Here are 7 tungsten-doped crystals with their maximum atomic spin moment, distance to the site's neighbours and maximum gap near the Fermi level. Every value comes from a PBEsol calculation in VASP 6.6.1.

| crystal | crystal structure | defect | max. spin moment of an atom (μB) | mean distance to neighbours (Å) | max. gap near the Fermi level (eV) |
|---|---|---|---|---|---|
| Ba2TaBiO6 | R-3 | W-doped, cell of 40 atoms | 0.57 | 1.97 | 1.93 |
| YNbO4 | P2/c | W-doped, cell of 24 atoms | 0.62 | 1.91 | 3.05 |
| LiV2O5 | Pnma | W-doped, cell of 32 atoms | 1.25 | 1.82 | 1.87 |
| AgReO4 | I4_1/a | W-doped, cell of 24 atoms | 0.15 | 1.81 | 1.73 |
| YTaO4 | P2/c | W-doped, cell of 24 atoms | 0.68 | 2.00 | 3.12 |
| ZrO2 | P4_2/nmc | W-doped, cell of 24 atoms | 1.47 | 2.00 | 2.87 |
| ScTa2AlO8 | Imm2 | W-doped, cell of 36 atoms | 0.72 | 1.98 | 1.94 |

The largest maximum gap near the Fermi level belongs to W-doped YTaO4, at 3.12 eV, and the smallest maximum gap near the Fermi level to W-doped AgReO4, at 1.73 eV. Crystals with a larger maximum gap near the Fermi level tend to have a larger distance to the site's neighbours as well, though not in every case. Take W-doped YNbO4 and W-doped ScTa2AlO8: the maximum gap near the Fermi level is larger for W-doped YNbO4 (3.05 eV against 1.94 eV), but the distance to the site's neighbours is smaller (1.91 Å against 1.98 Å).